**Results for films with (11-20) faces that contain arsenic: ionisation energy and minimum direct gap**

The table lists the ionisation energy and minimum direct gap of 9 films with (11-20) faces that contain arsenic, calculated with PBE in GPAW. Prior relaxation of the structures used PBEsol.

| crystal | crystal structure | film | ionisation energy (eV) | minimum direct gap (eV) |
|---|---|---|---|---|
| Al2GaAs2P(11-20) | P3m1 | 7.9 Å | 5.3 | 1.42 |
| In2AsP(11-20) | P3m1 | 8.4 Å | 5.2 | 1.33 |
| Zn2AsI(11-20) | P3m1 | 8.3 Å | 5.2 | 1.62 |
| GaAs(11-20) | wurtzite | 12.0 Å | 5.0 | 1.27 |
| B2SbAs(11-20) | R3m | 7.1 Å | 5.0 | 0.78 |
| In2BAs3(11-20) | P3m1 | 8.0 Å | 4.8 | 0.87 |
| MgSiAs2(11-20) | – | 10 Å, As at the surface | 4.7 | 0.43 |
| Ga2InSb2As(11-20) | P3m1 | 6.5 Å | 4.6 | 0.43 |
| Mg2AsCl(11-20) | R3m | 10.9 Å | 4.5 | 0.80 |

A larger minimum direct gap mostly goes with a higher ionisation energy. Mg2AsCl(11-20) departs from this trend: its minimum direct gap of 0.80 eV exceeds the 0.43 eV of MgSiAs2(11-20), yet its ionisation energy of 4.5 eV is lower than the 4.7 eV of MgSiAs2(11-20).